### Log entry: maximum gap near the Fermi level, maximum shift of a host atom and outward shift of the neighbours of selenium vacancies in crystals that contain selenium

This entry collects 6 selenium vacancies in crystals that contain selenium. For each one I list the maximum gap near the Fermi level, maximum shift of a host atom and outward shift of the neighbours, calculated in CP2K at the rev-vdW-DF2 level.

| crystal | crystal structure | defect | max. gap near the Fermi level (eV) | max. shift of a host atom (Å) | mean outward shift of neighbours (Å) |
|---|---|---|---|---|---|
| WMoSe4 | P-6m2 | Se vacancy (next to 3 Mo), cell of 23 atoms | 0.2 | 0.06 | -0.05 |
| Ge2Sb2Se5 | – | Se vacancy (next to 3 Ge and 3 Sb), sheet, cell of 35 atoms | 0.2 | 0.28 | -0.07 |
| WMoTe2Se2 | P-6m2 | Se vacancy, cell of 23 atoms | 0.2 | 0.07 | -0.06 |
| WMoSe3S | P3m1 | Se vacancy (site 3 of 3), cell of 23 atoms | 0.3 | 0.08 | -0.07 |
| Se | P3_121 | Se vacancy, +3% biaxial strain in the (0001) plane, cell of 26 atoms | 0.4 | 0.24 | -0.17 |
| In2SeS | R3m | Se vacancy, cell of 27 atoms | 0.8 | 0.36 | -0.31 |

The 3 crystals that contain molybdenum have a mean maximum gap near the Fermi level of 0.2 eV, the others one of 0.5 eV. As a rough rule, a larger maximum gap near the Fermi level comes with a smaller outward shift of the neighbours in these crystals.